# Table: maximum atomic spin moment and maximum gap near the Fermi level of point defects in crystals that contain oxygen

Below are 15 point defects in crystals that contain oxygen. Their maximum atomic spin moment and maximum gap near the Fermi level come from calculations with PBEsol+U, run in SIESTA. The crystal structures were relaxed beforehand with PBE, a different method from the one used for these values.

| crystal | crystal structure | defect | max. spin moment of an atom (μB) | max. gap near the Fermi level (eV) |
|---|---|---|---|---|
| SrWO4 | I4_1/amd | 25% V | 0.258 | 3.847 |
| ZrTiO4 | Pmn2_1 | Al-doped, cell of 24 atoms | 0.204 | 3.238 |
| Sr2TiO4 | Fmmm | Ti vacancy, −2% biaxial strain in the (110) plane, cell of 34 atoms | 0.651 | 2.825 |
| HfTiO4 | Pmma | Hf vacancy, cell of 23 atoms | 0.465 | 2.791 |
| CuScO2 | R-3m | Cu vacancy, cell of 27 atoms | 0.150 | 2.341 |
| LiCuPO4 | P-1 | F-doped, cell of 28 atoms | 0.619 | 2.171 |
| NaSr2LaTi4O12 | P-42m | Ti-on-Sr antisite (20-fold site), cell of 40 atoms | 0.663 | 2.121 |
| PbTiO3 | P4mm | Bi-doped, cell of 30 atoms | 0.249 | 2.071 |
| Sr3Ti2O7 | I4/mmm | Ti vacancy, cell of 23 atoms | 0.725 | 1.843 |
| Mg2Zn3O5 | R-3m | Cu-doped, cell of 40 atoms | 0.666 | 1.531 |
| BaSrTi2O6 | P4mm | P-doped, cell of 40 atoms | 0.621 | 1.204 |
| HfZnFe2O6 | R3 | O vacancy (site 2 of 2), cell of 39 atoms | 4.119 | 0.984 |
| ZnFe2O4 | I4_1/amd | Co-doped, cell of 28 atoms | 4.214 | 0.980 |
| MnNiO3 | R-3 | 25% Mg | 3.205 | 0.838 |
| GaFeSb2O6 | R3 | Sn-doped, cell of 30 atoms | 4.158 | 0.446 |

- Compare the columns for maximum atomic spin moment and maximum gap near the Fermi level. Where the maximum atomic spin moment is larger, the maximum gap near the Fermi level is mostly smaller.
- The Ti vacancy in Sr2TiO4 and Bi-doped PbTiO3 go against this tendency. The Ti vacancy in Sr2TiO4 has the larger maximum atomic spin moment of the two (0.651 μB and 0.249 μB), but its maximum gap near the Fermi level of 2.825 eV is larger than that of Bi-doped PbTiO3, which is 2.071 eV.
- SrWO4 with 25% V has the largest maximum gap near the Fermi level in the table, 3.847 eV. At the other end, Sn-doped GaFeSb2O6 has the smallest maximum gap near the Fermi level, 0.446 eV.
- The 3 crystals that contain iron have a mean maximum gap near the Fermi level of 0.803 eV. For the rest, the mean is 2.235 eV.